Lead-doped crystals that contain nitrogen compared by change in volume per atom and distance to the site's neighbours

Here are 12 lead-doped crystals that contain nitrogen with their change in volume per atom and distance to the site's neighbours. The values come from PET-OMat-S calculations run in UPET 0.3.1.

| crystal | crystal structure | defect | change in volume (%) | mean distance to neighbours (Å) |
|---|---|---|---|---|
| ScAl2InN4 | I-4 | Pb-doped, cell of 32 atoms | 1.1 | 2.2688 |
| Zr2Ti3N5 | C2/m | Pb-doped, cell of 30 atoms | 4.7 | 2.4378 |
| Ti2CN | R-3m | Pb-doped, cell of 28 atoms | 3.8 | 2.2776 |
| AlIn2N3 | P3m1 | Pb-doped, cell of 36 atoms | 3.1 | 2.4118 |
| HfTa2Nb4N7 | C2/m | Pb-doped, cell of 42 atoms | 2.5 | 2.4291 |
| Zr2TiN3 | P2/m | Pb-doped, cell of 24 atoms | 3.2 | 2.5175 |
| Ta2NbN3 | P-6 | Pb-doped, cell of 36 atoms | 2.9 | 2.4144 |
| Zr2HfN3 | P-3m1 | Pb-doped, cell of 24 atoms | 3.7 | 2.5055 |
| Al2GaInN4 | P-42m | Pb-doped, cell of 32 atoms | 0.9 | 2.1786 |
| AlGa3In4N8 | Cm | Pb-doped, cell of 32 atoms | 1.3 | 2.2569 |
| GaAlN2 | P3m1 | Pb-doped, cell of 36 atoms | 2.8 | 2.1727 |
| Al3Ga2InN6 | Cm | Pb-doped, cell of 48 atoms | 0.6 | 2.1787 |

At the top end for distance to the site's neighbours is Pb-doped Zr2TiN3 with 2.5175 Å. At the bottom is Pb-doped GaAlN2 with 2.1727 Å. Going up in distance to the site's neighbours, the change in volume per atom mostly goes up as well: a larger distance to the site's neighbours tends to come with a larger change in volume per atom. Pb-doped ScAl2InN4 and Pb-doped GaAlN2 go against it. The distance to the site's neighbours of Pb-doped ScAl2InN4 is larger than that of Pb-doped GaAlN2 (2.2688 Å and 2.1727 Å), but the change in volume per atom of Pb-doped ScAl2InN4 is smaller: 1.1 % compared with 2.8 %. With 2.4378 Å and 2.4291 Å, Pb-doped Zr2Ti3N5 and Pb-doped HfTa2Nb4N7 are almost level in distance to the site's neighbours. Their change in volume per atom is another matter: 4.7 % against 2.5 %. The 4 crystals that contain gallium have a mean distance to the site's neighbours of 2.1967 Å. The rest come to 2.4078 Å.